**Band gaps across crystals that contain boron**

We calculated the band gaps for 17 crystals that contain boron, using PBE+D3(BJ) in GPAW, and collected the results in the table that follows. The crystal structures were relaxed beforehand with PBE, and these calculations start from those structures. Keep in mind that the mean atomic mass is fixed by the formula and isn't calculated.

| crystal | structure | band gap (eV) | mean atomic mass (u) |
|---|---|---|---|
| AlB7N8 | Cm | 3.602 | 13.4 |
| Al2GaBN4 | I-4 | 3.119 | 23.8 |
| Al2GaBN4 | Aem2 | 3.030 | 23.8 |
| Al2B3As5 | C2 | 0.992 | 46.1 |
| Al2GaBP4 | Pm | 0.940 | 32.3 |
| LiBC | P6_3/mmc | 0.910 | 9.9 |
| BPC2 | P222_1 | 0.780 | 16.5 |
| Al2B3Sb5 | C2 | 0.716 | 69.5 |
| Al2InBP4 | Pm | 0.648 | 37.9 |
| GaBP2 | P3m1 | 0.381 | 35.6 |
| GaBAs2 | R3m | 0.200 | 57.6 |
| InBAsP | P3m1 | 0.000 | 57.9 |
| Ag2B | rutile | 0.000 | 75.5 |
| GaInBSb3 | Cm | 0.000 | 93.4 |
| Hg2B | rutile | 0.000 | 137.3 |
| InBSbP | Pmm2 | 0.000 | 69.6 |
| InBSbAs | P3m1 | 0.000 | 80.6 |

The 3 crystals that contain nitrogen have a mean band gap of 3.250 eV, while the others average 0.398 eV. On the whole, the higher the mean atomic mass, the smaller the band gap, as a rule rather than without fail. The tendency does not hold for every pair. Al2GaBN4 (I-4) has the higher mean atomic mass (23.8 u against 9.9 u for LiBC), yet its band gap of 3.119 eV is larger than that of LiBC, at 0.910 eV.

Compared with measurement, band gaps from PBE+D3(BJ) usually come out too small.